The table below lists the net spin moment per atom and density of 10 crystals of space group I4/mmm, and every value in it was calculated with PBE in Quantum ESPRESSO 7.5.

```
crystal        net moment per atom (μB)  density (g/cm³)
Co3Cu                             1.303             8.94
Sr3Ru2O7                          0.333             5.95
FeCo2Pt2                          1.428            14.30
K2CoF4                            0.000             3.16
CrN                               0.000             6.20
MnNi4Cu3                          0.608             8.69
Fe12Pt2SiGe                       1.825             9.80
Al8Co4Ni2PtRh                     0.146             7.26
CrCd2O4                           0.279             6.79
Ni3Cu                             0.411             8.96
```

As a rule of thumb for this table, a higher density mostly comes with a larger net spin moment per atom, even if not every pair of crystals follows it. An exception can be found in Al8Co4Ni2PtRh and Sr3Ru2O7. With 7.26 g/cm³, Al8Co4Ni2PtRh has a higher density than Sr3Ru2O7 with 5.95 g/cm³, yet its net spin moment per atom (0.146 μB) is smaller than the net spin moment per atom of Sr3Ru2O7 (0.333 μB). Among the crystals listed, 3 contain platinum. Their net spin moment per atom averages 1.133 μB, compared with 0.419 μB for the others.